# Density, volume per atom and formation energy for a set of crystals that contain hafnium

The density, volume per atom and formation energy shown below were computed for 9 crystals that contain hafnium using SevenNet-l3i5 in SevenNet. The mean atomic mass simply reflects the formula of each crystal and is not a calculated result.

```
crystal     structure  density (g/cm³)  volume per atom (Å³)  mean atomic mass (u)  formation energy (eV/atom)
HfSi3O8          C222              5.4                 10.07                 32.56                      −2.662
HfGe3O8          P2/m              6.9                 10.47                 43.70                      −2.049
Hf2Ti3CN4        R-3m              8.9                 10.62                 56.86                      −1.600
HfWMo2N4         C2/m             11.9                 10.69                 76.28                      −0.632
Sr2HfTiO6      P4/mcc              6.3                 13.11                 49.76                      −3.250
Hf2GeN4        P2_1/m              7.7                 14.92                 69.38                      −1.027
HfZn2AuPd4       R-3m             12.0                 16.13                116.49                      −0.559
ZrHfW2Si2       P-62m             11.5                 16.70                115.59                      −0.631
Zr3HfS8         P-43m              4.7                 20.99                 59.05                      −1.324
```

In most cases, a crystal with a higher formation energy than another also has a higher mean atomic mass. An example of an exception is provided by HfSi3O8 and Sr2HfTiO6. The formation energy is higher for HfSi3O8 (−2.662 eV/atom) than for Sr2HfTiO6 (−3.250 eV/atom), but the mean atomic mass is lower for HfSi3O8, at 32.56 u against 49.76 u. The formation energy ranges from −3.250 eV/atom for Sr2HfTiO6 to −0.559 eV/atom for HfZn2AuPd4.